Minimum direct gaps results for crystals that contain germanium

This record gives calculated minimum direct gaps for 9 crystals that contain germanium. The calculations were run in VASP with LDA. The geometries used were taken from prior relaxations with PBEsol. The mean atomic mass column was taken from the formula, not from the calculations.

| crystal | mean atomic mass (u) | minimum direct gap (eV) |
|---|---|---|
| Hf3GeO8 (C2) | 61.34 | 4.485 |
| SiGeO4 (Cmmm) | 27.45 | 3.099 |
| Zr2HfGeO8 (Amm2) | 46.80 | 2.573 |
| SiGe (C2/m) | 50.36 | 0.700 |
| Si10Ge5Sn (P1) | 47.67 | 0.428 |
| Ge2SnTe2Se (P1) | 99.69 | 0.338 |
| Ge2SnSe3 (Cm) | 83.48 | 0.239 |
| Cs2GeSnBr6 (P4/m) | 93.66 | 0.216 |
| GeSnTeS (R3m) | 87.75 | 0.196 |

The upper end of the minimum direct gap range was 4.485 eV, for Hf3GeO8. The lower end was 0.196 eV, for GeSnTeS. As a rule, where the mean atomic mass was higher, the minimum direct gap was smaller. The trend did not hold for Hf3GeO8 compared with Zr2HfGeO8. Although Hf3GeO8 had the higher mean atomic mass (61.34 u versus 46.80 u), its minimum direct gap (4.485 eV) was larger than that of Zr2HfGeO8 (2.573 eV). Calculations of this kind did not show whether all of these crystals could be synthesised, and some were known only as hypothetical structures.